## Mean nearest-neighbour distance, work function, density of states near the Fermi level and maximum atomic spin moment of single layers

For this table we took 6 single layers and ran PBEsol calculations in CP2K 2026.2 to get their mean nearest-neighbour distance, work function, density of states near the Fermi level and maximum atomic spin moment.

```
crystal,mean nearest-neighbour distance (Å),work function (eV),DOS within 0.2 eV of the Fermi level (states/eV per atom),max. spin moment of an atom (μB)
VWSe4,2.498,5.34,0.567,0.55
MnBrO,2.136,5.77,0.353,3.99
VPtSn2S8,2.395,6.17,0.256,1.17
V3Se4S2,2.389,5.17,0.601,0.47
FeRuSeC,2.117,4.75,0.756,1.50
FeRuTeC,2.183,3.74,0.721,1.63
```

We saw density of states near the Fermi level run against work function in the main, so that a larger work function usually went with a lower density of states near the Fermi level. FeRuSeC and FeRuTeC were among the cases that broke the trend. With 4.75 eV, FeRuSeC had a work function that was larger than the 3.74 eV of FeRuTeC, and still its density of states near the Fermi level of 0.756 states/eV per atom was higher than the 0.721 states/eV per atom of FeRuTeC. Among the 3 crystals that contain vanadium, the average work function was 5.56 eV, against 4.75 eV among all the others. Looking down the work function column, VPtSn2S8 came out on top with 6.17 eV, while FeRuTeC was at the other end with 3.74 eV.